## Computed change in volume per atom and distance to the site's neighbours of point defects in crystals that contain indium

Listed here are 16 point defects in crystals that contain indium together with their change in volume per atom and distance to the site's neighbours. The calculations used PET-OMat-S+D3(BJ) as implemented in UPET.

```
crystal       crystal structure                                                              defect  change in volume (%)  mean distance to neighbours (Å)
In2Ge2O7                  Fd-3m                                          Bi-doped, cell of 44 atoms                   4.1                            2.247
Ga6In2Te3Se5               P3m1                                                            16.7% Sn                   0.0                            2.942
In2CS                      P3m1                    12.5% Ti, +1% biaxial strain in the (0001) plane                  -1.0                            2.108
Al2In3As3P2                 R3m                                          Pb-doped, cell of 30 atoms                   1.1                            2.677
GaIn3N4                    P3m1                                                             6.25% C                   0.4                            2.137
AlIn2Sb2As                 Imm2                     10% Se, −4.5% biaxial strain in the (001) plane                  -0.5                            2.737
YScInN3                    P3m1                                          Hg-doped, cell of 24 atoms                   1.1                            2.449
Ga2In2Se3S                 P3m1  Si-doped, +1% biaxial strain in the (0001) plane, cell of 32 atoms                   0.0                            2.448
Zn2In2S5                    R3m                                          Se-doped, cell of 36 atoms                   0.6                            2.353
Al2Ga3In3As8               P3m1                                          Si-doped, cell of 48 atoms                  -0.1                            2.426
GaIn3S4                    P3m1                                                            6.25% Cl                   0.6                            2.666
AlGaIn2Sb4                 Pmm2                                          Ge-doped, cell of 32 atoms                   0.6                            2.714
AlInP2                       Cm                                          Sn-doped, cell of 32 atoms                   1.4                            2.516
Al5In2As4P3                 R3m                                          Te-doped, cell of 42 atoms                   1.7                            2.711
ScInSi2O7                    C2                                          Pb-doped, cell of 44 atoms                   1.6                            2.426
ScInN2                     Pmm2                                                             16.7% C                   1.6                            2.323
```

Change in volume per atom does not follow distance to the site's neighbours in any clear way here.